## Point defects in crystals that contain tungsten and their calculated outward shift of the neighbours and defect formation energy

Below, outward shift of the neighbours and defect formation energy for 10 point defects in crystals that contain tungsten. All of it was calculated in UPET at the PET-OMat-S level.

```json
[
  {"crystal": "TiWSi3C5", "crystal structure": "P3m1", "defect": "C vacancy (next to 3 Si and 1 W), cell of 39 atoms", "mean outward shift of neighbours (Å)": -0.127, "defect formation energy (eV)": 1.7},
  {"crystal": "ZrWBC", "crystal structure": "R3m", "defect": "W-on-Zr antisite, cell of 28 atoms", "mean outward shift of neighbours (Å)": -0.060, "defect formation energy (eV)": 2.0},
  {"crystal": "ZrNbW2N4", "crystal structure": "Pmm2", "defect": "N vacancy (next to 2 Nb, 3 W and 1 Zr), cell of 31 atoms", "mean outward shift of neighbours (Å)": -0.037, "defect formation energy (eV)": 1.2},
  {"crystal": "NbW3", "crystal structure": "Cmmm", "defect": "W vacancy (8-fold site), cell of 35 atoms", "mean outward shift of neighbours (Å)": -0.033, "defect formation energy (eV)": 3.8},
  {"crystal": "Al5NiW2", "crystal structure": "P4/mmm", "defect": "Al-on-W antisite (next to 8 Al and 4 Ni), cell of 32 atoms", "mean outward shift of neighbours (Å)": -0.025, "defect formation energy (eV)": 0.1},
  {"crystal": "TaWMo", "crystal structure": "P3m1", "defect": "Mo-on-Ta antisite, cell of 27 atoms", "mean outward shift of neighbours (Å)": -0.024, "defect formation energy (eV)": 0.0},
  {"crystal": "NbWMoSi6", "crystal structure": "Fmm2", "defect": "Si vacancy (next to 3 Mo, 1 Nb, 5 Si and 1 W), cell of 26 atoms", "mean outward shift of neighbours (Å)": 0.009, "defect formation energy (eV)": 2.6},
  {"crystal": "Pt2W", "crystal structure": "Immm", "defect": "Pt-on-W antisite, cell of 27 atoms", "mean outward shift of neighbours (Å)": 0.032, "defect formation energy (eV)": -0.3},
  {"crystal": "W3MoSi7Ge", "crystal structure": "Pmm2", "defect": "Ge-on-W antisite (next to 1 Ge and 9 Si), cell of 24 atoms", "mean outward shift of neighbours (Å)": 0.068, "defect formation energy (eV)": 4.8},
  {"crystal": "Li12WMoN8", "crystal structure": "P-4m2", "defect": "Li vacancy (site 1 of 4), cell of 43 atoms", "mean outward shift of neighbours (Å)": 0.108, "defect formation energy (eV)": 2.4}
]
```

The outward shift of the neighbours spans from the C vacancy in TiWSi3C5, at -0.127 Å, to the Li vacancy in Li12WMoN8, at 0.108 Å. Sorting by defect formation energy does not put the outward shift of the neighbours in any recognisable order. The 4 crystals that contain molybdenum have a mean outward shift of the neighbours of 0.040 Å. For the others it is -0.042 Å.

The defects are neutral, and their energies refer to atoms exchanged with the pure elements.